The table lists 13 crystals of two elements with their Fermi velocity and density of states near the Fermi level, all calculated with PW91 in FLEUR. The crystal structures were relaxed beforehand with PBEsol, a different method from the one used for these values.

\begin{tabular}{lrr}
\hline
crystal & mean Fermi velocity (×10⁵ m/s) & DOS within 0.2 eV of the Fermi level (states/eV per atom) \\
\hline
Ni3Cu (I4/mmm) & 2.19 & 1.188 \\
FeNi3 (I4/mmm) & 2.44 & 0.973 \\
MnFe2 (CdI2 type) & 2.93 & 1.639 \\
FeNi (R-3m) & 3.55 & 0.885 \\
PdPt3 (R-3m) & 3.71 & 1.781 \\
ZrPt (Cmcm) & 4.36 & 0.436 \\
ScAl (CsCl type) & 4.46 & 0.405 \\
MoC (WC type) & 5.68 & 0.210 \\
CuS (P4\_2/mmc) & 6.29 & 0.385 \\
AgMo3 (Cu3Au type) & 6.39 & 0.606 \\
RhTe2 (CdI2 type) & 6.49 & 0.532 \\
CuPt (R-3m) & 7.65 & 0.416 \\
TaB2 (P6/mmm) & 8.73 & 0.339 \\
\hline
\end{tabular}

- No crystal here has a density of states near the Fermi level above that of PdPt3, which is 1.781 states/eV per atom, and none has one below that of MoC, which is 0.210 states/eV per atom.
- Crystals with a higher density of states near the Fermi level mostly have a lower Fermi velocity, though not in every case.
- CuPt and MoC go the other way. Although the density of states near the Fermi level of CuPt is higher (0.416 states/eV per atom versus 0.210 states/eV per atom), its Fermi velocity of 7.65 ×10⁵ m/s is higher than the 5.68 ×10⁵ m/s found for MoC.
- The tendency also breaks for PdPt3 and FeNi3. The density of states near the Fermi level is higher for PdPt3 (1.781 states/eV per atom) than for FeNi3 (0.973 states/eV per atom), yet the Fermi velocity is higher for PdPt3 (3.71 ×10⁵ m/s) than for FeNi3 (2.44 ×10⁵ m/s).